A survey of maximum shift of a host atom, defect formation energy and outward shift of the neighbours in point defects in crystals that contain caesium

What follows is a table of 13 point defects in crystals that contain caesium, each given with its maximum shift of a host atom, defect formation energy and outward shift of the neighbours. None of these figures was measured: they come from calculations with PBEsol, carried out in VASP.

```
crystal    crystal structure                                      defect  max. shift of a host atom (Å)  defect formation energy (eV)  mean outward shift of neighbours (Å)
Cs2TaBr6               Fm-3m                Ta vacancy, cell of 35 atoms                           0.41                         3.547                                   0.4
CsBC7                   Amm2                Cs vacancy, cell of 35 atoms                           0.17                         1.929                                   0.0
Cs2BrCl               P4/mmm         Cl-on-Br antisite, cell of 32 atoms                           0.04                        -0.216                                   0.0
CsPH2O4               P2_1/m   H vacancy (1-fold site), cell of 31 atoms                           0.23                         3.151                                   0.1
Cs2CdPbF6              Fm-3m                Cd vacancy, cell of 39 atoms                           0.21                         4.737                                   0.2
CsTlICl                 P4mm                 I vacancy, cell of 31 atoms                           0.14                         2.951                                  -0.1
Cs5Br2Cl3               Cmmm  Cs vacancy (site 2 of 3), cell of 29 atoms                           0.28                         4.569                                   0.1
Cs2Se                   Pnma  Cs vacancy (3-fold site), cell of 23 atoms                           0.43                         2.376                                   0.3
CsO2                  I4/mmm                 O vacancy, cell of 23 atoms                           0.63                         0.517                                  -0.6
CsMnCl3                  R3m  Mn vacancy (site 3 of 3), cell of 29 atoms                           0.22                         2.387                                   0.1
CsCl               rock salt                Cs vacancy, cell of 31 atoms                           0.18                         5.214                                   0.2
Cs2SiAs2                Ibam                Cs vacancy, cell of 29 atoms                           0.32                         1.774                                  -0.1
CsLuS2              P6_3/mmc                Cs vacancy, cell of 31 atoms                           0.04                         2.881                                   0.0
```

No consistent connection between outward shift of the neighbours and maximum shift of a host atom can be read from these values. The defects considered here are neutral, and their energies refer to atoms exchanged with the pure elements.